Here we compare 10 crystals that contain oxygen by their maximum atomic spin moment, bulk modulus and transverse speed of sound. Every value comes from a PBE calculation in the unnamed plane-wave code.

| crystal | max. spin moment of an atom (μB) | bulk modulus (GPa) | transverse speed of sound (km/s) |
|---|---|---|---|
| Rb3KNi2O4 (Amm2) | 1.181 | 24.6 | 1.870 |
| RbK3Ni2O4 (Amm2) | 1.184 | 26.5 | 2.130 |
| KBa3Ru2O9 (P6_3/mmc) | 1.095 | 47.2 | 2.336 |
| HfCoO3 (R-3) | 2.494 | 157.7 | 2.397 |
| MnHgO3 (cubic perovskite) | 2.322 | 176.7 | 2.496 |
| SrMn2O4 (I4_1/a) | 2.949 | 106.1 | 2.892 |
| Ba3V2O7 (I4/mmm) | 0.742 | 111.4 | 3.110 |
| CoO (R-3m) | 2.344 | 189.3 | 3.282 |
| MnNiO3 (R-3) | 2.251 | 191.5 | 4.166 |
| VO2 (fluorite) | 0.948 | 259.2 | 4.554 |

Crystals with a higher transverse speed of sound mostly have a higher bulk modulus as well. With a transverse speed of sound of 2.892 km/s, SrMn2O4 outranks HfCoO3 at 2.397 km/s. Its bulk modulus, however, comes out lower: 106.1 GPa for SrMn2O4 against 157.7 GPa for HfCoO3. No crystal here has a bulk modulus above that of VO2, 259.2 GPa, and none falls below that of Rb3KNi2O4, 24.6 GPa.